The band gaps of 8 crystals that contain gallium were computed with the unnamed plane-wave code, using r2SCAN, and are shown in the following table. Structural relaxation was done beforehand, with PBEsol. The mean atomic mass in the table is not a result of the calculations. It follows directly from the formula.

```
crystal            band gap (eV)  mean atomic mass (u)
GdMgGa (P-62m)             0.000                    84
Zr2Ga (I4/mcm)             0.000                    84
MnGaNi2 (I4/mmm)           0.000                    61
Ga3SbAsP (P3m1)            0.000                    73
Ga2In2SbP3 (Cm)            0.176                    73
AlGa4InAs2P4 (Cm)          1.655                    58
GaN (zinc blende)          2.175                    42
Ga3AlN4 (Cm)               2.888                    37
```

On the whole, a larger band gap goes together with a lower mean atomic mass in this table. The tendency does not hold for Ga2In2SbP3 and MnGaNi2. With 0.176 eV against 0.000 eV, Ga2In2SbP3 has the larger band gap, but with 73 u against 61 u, its mean atomic mass is higher.